# Crystals that contain copper: calculated Debye temperature, elastic constant C33 and shear modulus

The table below lists Debye temperature, elastic constant C33 and shear modulus for 12 crystals that contain copper. All values were calculated with PET-OMat-S in UPET.

```
crystal	structure	elastic Debye temperature (K)	C33 (GPa)	shear modulus (GPa)
Ac4CuHgGe2	R-3m	144	70.7	16.29
CoCu4	R-3m	371	261.1	56.69
InCuSnBi	P3m1	119	36.5	8.88
Fe5Cu4Pt	P4/mmm	390	200.4	71.83
BeCu2GeTe4	I-4	235	72.0	25.27
TaAlCu2	P4mm	328	151.3	55.54
CoCu	R-3m	415	292.2	70.31
Al3CuAs2Se2	P-4m2	336	93.5	34.04
NbCu3Se3S	R3m	248	58.2	22.88
CoCu2	P-3m1	389	274.2	62.18
AlInCoCu	P4mm	343	164.4	47.95
Ti2CuRu	P4mm	391	209.4	60.90
```

Crystals with a higher Debye temperature tend to have a higher shear modulus as well. An exception appears for CoCu and Fe5Cu4Pt, where CoCu has the higher Debye temperature (415 K against 390 K) but a lower shear modulus (70.31 GPa against 71.83 GPa).